### Computed formation energy and volume per atom for crystals of space group I4/mmm

We consider 12 crystals of space group I4/mmm. Their formation energy and volume per atom were calculated at the PBEsol level with VASP and are listed in the table.

| crystal | formation energy (eV/atom) | volume per atom (Å³) |
|---|---|---|
| AgHg4Pd4 | −0.1383 | 17.247 |
| Nb4Ag | 0.1588 | 17.415 |
| Hf3Ti2O10 | −3.3074 | 10.008 |
| Ag3ClF2 | −0.7124 | 16.496 |
| Be12Ni | −0.0020 | 8.110 |
| Co6W | 0.0875 | 11.141 |
| ZrZn3 | −0.2321 | 15.935 |
| Ni2Pd | 0.0391 | 11.885 |
| Co2Pt3Si10 | −0.5428 | 14.461 |
| Ba2La2CuO6 | −2.5703 | 16.701 |
| MoSi2 | −0.6039 | 13.285 |
| Pb4CCl4 | −0.2407 | 24.300 |

For these crystals, knowing the volume per atom says little about the formation energy. Of all entries, Nb4Ag shows the highest formation energy and Hf3Ti2O10 the lowest, at 0.1588 eV/atom and −3.3074 eV/atom respectively.